This exercise uses calculated data for 11 crystals of two elements. The table gives mean nearest-neighbour distance and Fermi velocity, obtained with LDA in GPAW 26.7.0.

| crystal | structure | mean nearest-neighbour distance (Å) | mean Fermi velocity (×10⁵ m/s) |
|---|---|---|---|
| CuAu2 | I4/mmm | 2.6406 | 10.546 |
| GePb | R-3m | 2.6461 | 9.215 |
| Al3Pt | P-6m2 | 2.6330 | 7.186 |
| YAu2 | I4/mmm | 2.9487 | 6.556 |
| TiAl3 | Cu3Au type | 2.7667 | 5.260 |
| CuPt3 | Cmmm | 2.6871 | 5.248 |
| CaSi | Cmcm | 2.7170 | 3.663 |
| ZrAs | R3m | 2.6567 | 3.306 |
| NiCu | P4/mmm | 2.4395 | 2.959 |
| TiAl | I4_1/amd | 2.6777 | 2.888 |
| ZrH2 | fluorite | 2.0452 | 2.646 |

Sorting by the mean nearest-neighbour distance does not put the Fermi velocity in any clear order. The two quantities appear unrelated here. Look at the column for the mean nearest-neighbour distance. Its largest entry, 2.9487 Å, is that of YAu2. Its smallest entry, 2.0452 Å, is that of ZrH2.